Here are 11 crystals of three elements with their density and birefringence. Every value comes from a PBE calculation in VASP 6.6.1.

| crystal | density (g/cm³) | birefringence, extraordinary less ordinary index |
|---|---|---|
| PH4F (P6_3mc) | 0.92 | -0.0031 |
| Cs3NbO8 (I-42m) | 4.27 | -0.0125 |
| Zn3CdF8 (Pm-3m) | 5.46 | 0.0000 |
| NaLiCl2 (P4/mmm) | 2.06 | 0.0000 |
| MgRh2O4 (spinel) | 6.10 | 0.0000 |
| YScO3 (R3c) | 4.60 | -0.0688 |
| ScGaO3 (R32) | 4.88 | -0.0745 |
| Ba4TeSe3 (Pm-3m) | 4.89 | 0.0000 |
| SiPbO3 (cubic perovskite) | 8.94 | 0.0000 |
| Mg4Te3S (P-4m2) | 3.41 | 0.0174 |
| CaBe3O4 (P-62c) | 2.72 | 0.0141 |

Mg4Te3S has the highest birefringence in the table, 0.0174, while ScGaO3 has the lowest, -0.0745. Plot density against birefringence for this set and you get a scatter without an obvious trend. The 6 crystals that contain oxygen have a mean birefringence of -0.0236. For the others it is 0.0029. PBE tends to give slightly larger volumes than measured, so the densities here are likely slightly too low.